Maximum shift of a host atom and defect formation energy for a set of point defects in crystals that contain platinum

Using VASP 6.6.1 and r2SCAN, we calculated the maximum shift of a host atom and defect formation energy of 9 point defects in crystals that contain platinum, and the table that follows lists them for each crystal.

\begin{tabular}{lrrrr}
\hline
crystal & crystal structure & defect & max. shift of a host atom (Å) & defect formation energy (eV) \\
\hline
Li2PtH4 & I4/mmm & Pt vacancy, cell of 27 atoms & 1.11 & 3.027 \\
HfPtSi & Pnma & Pt-on-Si antisite, cell of 24 atoms & 0.20 & 1.252 \\
Hf2NiPtGe2 & P-4m2 & Ni vacancy, cell of 23 atoms & 0.17 & 1.947 \\
HfPtSi2 & Pmc2\_1 & Si-on-Pt antisite, cell of 32 atoms & 0.15 & 2.305 \\
Al3Pt2 & P-3m1 & Pt interstitial, cell of 31 atoms & 0.15 & 2.582 \\
PtSbAs & P2\_13 & Sb-on-As antisite, cell of 48 atoms & 0.12 & 0.298 \\
Al6CuPt2 & P-3m1 & Cu interstitial, cell of 37 atoms & 0.08 & -0.322 \\
PtRu2 & R32 & Ru vacancy (next to 4 Pt and 8 Ru), cell of 23 atoms & 0.07 & 1.544 \\
PtIrMo6 & Pm-3 & Ir-on-Pt antisite, cell of 32 atoms & 0.01 & -0.052 \\
\hline
\end{tabular}

The maximum shift of a host atom is largest for the Pt vacancy in Li2PtH4, at 1.11 Å, and smallest for the Ir-on-Pt antisite in PtIrMo6, at 0.01 Å. Crystals with a higher defect formation energy tend to have a larger maximum shift of a host atom as well. Not every pair follows the trend. Compare the Si-on-Pt antisite in HfPtSi2 and the Pt-on-Si antisite in HfPtSi: the defect formation energy is 2.305 eV for the Si-on-Pt antisite in HfPtSi2 and 1.252 eV for the Pt-on-Si antisite in HfPtSi, while the maximum shift of a host atom is 0.15 Å and 0.20 Å, so here the maximum shift of a host atom is smaller for the crystal whose defect formation energy is higher.